### Crystals that contain arsenic and their Poisson's ratio, shear modulus and formation energy

This update covers 9 crystals that contain arsenic, with the Poisson's ratio, shear modulus and formation energy of each calculated with PBE+D3(BJ) in CP2K.

| crystal | structure | Poisson's ratio | shear modulus (GPa) | formation energy (eV/atom) |
|---|---|---|---|---|
| AlInSbAs | P3m1 | 0.2867 | 27 | −0.16 |
| AlInSbAs | Pmm2 | 0.2800 | 28 | −0.16 |
| AlIn2As3 | I-4m2 | 0.2843 | 30 | −0.25 |
| AlInAsP | Pmm2 | 0.2818 | 35 | −0.34 |
| Al4SbAs3 | Pmm2 | 0.2609 | 38 | −0.32 |
| Al4SbAs2P | Pm | 0.2598 | 40 | −0.37 |
| Sn4AsP3 | Pm-3m | 0.2660 | 43 | −0.06 |
| Al3As2P | P3m1 | 0.2609 | 44 | −0.47 |
| Al4AsP3 | Amm2 | 0.2649 | 47 | −0.56 |

The Poisson's ratio ranges from 0.2598 for Al4SbAs2P up to 0.2867 for AlInSbAs (P3m1). Where the shear modulus is higher, the Poisson's ratio is usually lower. Al4AsP3 and Al4SbAs2P go against this. The shear modulus of Al4AsP3 is higher (47 GPa versus 40 GPa), but its Poisson's ratio, 0.2649, is higher than the 0.2598 of Al4SbAs2P.